For this exercise we take 12 crystals that contain gallium and tabulate their Debye temperature, effective electron mass, minimum direct gap and shear modulus. Every value was calculated with PBEsol, using the unnamed code.

\begin{tabular}{lrrrr}
\hline
crystal & elastic Debye temperature (K) & electron mass (mₑ) & minimum direct gap (eV) & shear modulus (GPa) \\
\hline
Cs2LiGaH4F2 (C2/m) & 236.98 & 0.591 & 2.387 & 13.05 \\
MgGaInO4 (R3m) & 488.46 & 0.242 & 2.210 & 61.10 \\
AlGaP2S8 (C2) & 298.12 & 0.746 & 2.196 & 16.92 \\
LiGaSe2 (I-42d) & 235.00 & 0.233 & 2.121 & 17.07 \\
Al4GaAsP4 (R3m) & 469.16 & 0.325 & 1.755 & 45.56 \\
GaInS2 (Pmn2\_1) & 269.80 & 0.288 & 1.707 & 25.00 \\
Ga6PN5 (P31m) & 567.40 & 0.149 & 1.302 & 90.77 \\
Ga5As2P3 (Imm2) & 387.57 & 0.075 & 1.130 & 48.98 \\
GaIn3Cd2O8 (R-3m) & 375.10 & 0.163 & 1.040 & 48.30 \\
Y2GaN3 (P3m1) & 346.05 & 0.223 & 1.004 & 34.02 \\
Ga4InN5 (R-3m) & 639.37 & 0.226 & 0.899 & 133.84 \\
Al5Ga3As4P4 (Cm) & 396.88 & 0.221 & 0.380 & 40.91 \\
\hline
\end{tabular}

The effective electron mass and the minimum direct gap broadly rise together: the crystals with a larger effective electron mass are, for the most part, those with a larger minimum direct gap. Compare Ga4InN5 with Ga6PN5. The effective electron mass of Ga4InN5 is larger (0.226 mₑ against 0.149 mₑ), while its minimum direct gap is smaller (0.899 eV against 1.302 eV). No crystal in the table exceeds the minimum direct gap of Cs2LiGaH4F2, which is 2.387 eV, and none falls below that of Al5Ga3As4P4, which is 0.380 eV. Splitting the table, the mean minimum direct gap is 1.068 eV for the 3 crystals that contain nitrogen and 1.658 eV for the remaining ones. These calculations say nothing about whether each crystal can be made, and a number of them exist only on paper.